What you see in the table are the minimum optical phonon frequency, density and maximum zone-centre phonon frequency without LO shift of 8 crystals that contain lanthanum, calculated with MACE-MPA-0 using MACE 0.3.16.

```
crystal	min. optical phonon at Γ (cm⁻¹)	density (g/cm³)	max. phonon at Γ, no LO shift (cm⁻¹)
La2MoSbTe2 (P-4m2)	15	6.891	130.17
La2ZnNiSb4 (P-4m2)	-39	7.269	171.62
SrLa3As3S (P-6m2)	48	4.695	245.71
LaSc2N3 (P-3m1)	95	5.520	580.97
LaLu2AlO6 (P3m1)	-105	7.946	640.23
LaLuSc2O6 (R32)	-153	6.408	661.53
La2GaRuO6 (P4/mmm)	-68	7.344	681.78
La2HfZnO6 (Fm-3m)	-271	7.686	805.63
```

- If you sort by minimum optical phonon frequency, the density tends to drop as you go along. It is a tendency, not a strict rule.
- One pair that breaks the pattern is La2ZnNiSb4 and LaLuSc2O6. The minimum optical phonon frequency of La2ZnNiSb4 is -39 cm⁻¹ and that of LaLuSc2O6 is -153 cm⁻¹, yet the density of La2ZnNiSb4, 7.269 g/cm³, is higher than the 6.408 g/cm³ of LaLuSc2O6.
- For the 4 crystals that contain oxygen, the density averages 7.346 g/cm³, compared with 6.094 g/cm³ for the remaining ones.
- If you scan the density column, the top value belongs to LaLu2AlO6 with 7.946 g/cm³ and the bottom value to SrLa3As3S with 4.695 g/cm³.

Look at the signs first. Imaginary phonon frequencies get printed as negative numbers, so a minus sign in this table means the crystal isn't stable in this arrangement.